Here we turn to 18 crystals of space group R3m. Their volume per atom and minimum direct gap, as calculated with r2SCAN+D3(BJ) in the unnamed code, are listed in the table that follows. Only the mean atomic mass stands apart from the calculated values, because it is determined by the formula.

```
crystal    volume per atom (Å³)  minimum direct gap (eV)  mean atomic mass (u)
SiC                        10.2                     3.52                    20
AlN                        10.3                     4.94                    20
ZrHf2GeO8                  10.3                     2.83                    54
Si4GeC5                    10.5                     3.70                    25
Si4SnC5                    11.3                     2.84                    29
ZrSi4C5                    11.4                     0.94                    26
InGaZnO4                   11.6                     1.80                    45
ScZn3InO6                  12.3                     1.87                    41
GaAlP2                     20.4                     1.31                    40
Al2AsP                     21.4                     2.59                    40
MgS                        22.3                     4.22                    28
Al3Ga2As5                  22.5                     1.56                    60
MoTeSe                     22.8                     1.38                   101
WTeSe                      22.9                     1.49                   130
ZnCdSeS                    23.6                     1.14                    72
GaInAsP                    23.9                     0.83                    73
InSbTe2Se                  30.1                     0.46                   114
InBiTe3                    33.2                     1.10                   141
```

The table suggests that the mean atomic mass generally follows the volume per atom: crystals whose volume per atom is larger mostly have a mean atomic mass that is higher too. MgS is one case that doesn't fit. Its volume per atom of 22.3 Å³ is larger than the 10.3 Å³ of ZrHf2GeO8. Its mean atomic mass of 28 u is lower than the 54 u of ZrHf2GeO8. If we separate out the 4 crystals that contain tellurium, their mean volume per atom comes to 27.2 Å³, compared with 15.9 Å³ for the others. In the table, InBiTe3 has the largest volume per atom and SiC the smallest, with values of 33.2 Å³ and 10.2 Å³ respectively.